For 8 crystals that contain chromium we collect here the net spin moment per atom and volume per atom, obtained from calculations with PBE+U in VASP.

\begin{tabular}{lrrr}
\hline
crystal & structure & net moment per atom (μB) & volume per atom (Å³) \\
\hline
V4Cr3AgO12 & P1 & 0.750 & 10.42 \\
NaLi2Cr6O12 & P-3 & 0.714 & 10.02 \\
SrCr2SnO6 & Amm2 & 0.554 & 11.90 \\
LiLuCrO4 & P4/nmm & 0.286 & 11.32 \\
Y2CrSbO7 & Imma & 0.273 & 12.40 \\
MnCr2O4 & I4\_1/amd & 0.000 & 11.32 \\
Ca4Cr6MoO16 & Fmm2 & 0.000 & 16.97 \\
RbCrFeF6 & Imma & 0.000 & 16.23 \\
\hline
\end{tabular}

There is a general tendency for the volume per atom to be smaller where the net spin moment per atom is larger. Compare Y2CrSbO7 with MnCr2O4. Although Y2CrSbO7 has the larger net spin moment per atom (0.273 μB versus 0.000 μB), its volume per atom of 12.40 Å³ is larger than that of MnCr2O4, which is 11.32 Å³.